**Results for crystals of four elements: effective electron mass and band gap**

Using GPAW at the PBE+U level, the effective electron mass and band gap were computed for 11 crystals of four elements, and the table below reports them. The structures used here were relaxed beforehand with PBE, a separate method from the one used for the properties. The mean atomic mass is not a calculated result. It follows directly from the chemical formula.

| crystal | structure | electron mass (mₑ) | mean atomic mass (u) | band gap (eV) |
|---|---|---|---|---|
| Li3SbAs2O6 | C2/m | 0.4 | 32 | 0.60 |
| ScAlCu2O4 | P-3m1 | 0.5 | 33 | 1.99 |
| AlGaCu2O4 | P-3m1 | 0.5 | 36 | 1.40 |
| AlInCu2O4 | P-3m1 | 0.5 | 42 | 0.78 |
| NaZr2CoCl11 | C2/m | 1.9 | 44 | 2.25 |
| GaInCu2O4 | P-3m1 | 0.4 | 47 | 0.43 |
| TaNbCu2O6 | R3 | 0.7 | 50 | 1.10 |
| AgMo2BiO8 | I-4 | 1.6 | 53 | 2.10 |
| MgCd2SnO4 | Pmm2 | 0.6 | 54 | 0.90 |
| Cs2BiPO4 | C2 | 1.0 | 71 | 1.86 |
| Cs2BiAsO4 | C2 | 0.9 | 77 | 2.33 |

Among all entries, Cs2BiAsO4 shows the largest band gap and GaInCu2O4 the smallest band gap, with values of 2.33 eV and 0.43 eV respectively. As a broad tendency, the crystals with a larger band gap are also the ones with a larger effective electron mass, though not in every case. The tendency does not hold for ScAlCu2O4 and TaNbCu2O6. Here the crystal with the larger band gap is ScAlCu2O4 (1.99 eV against 1.10 eV), but the effective electron mass of ScAlCu2O4 (0.5 mₑ) is smaller than that of TaNbCu2O6 (0.7 mₑ). A mean band gap of 2.10 eV is found for the 3 crystals that contain bismuth, and one of 1.18 eV for the remaining crystals. Some of these crystals exist only on paper, and calculations like these cannot show whether all of them can be made.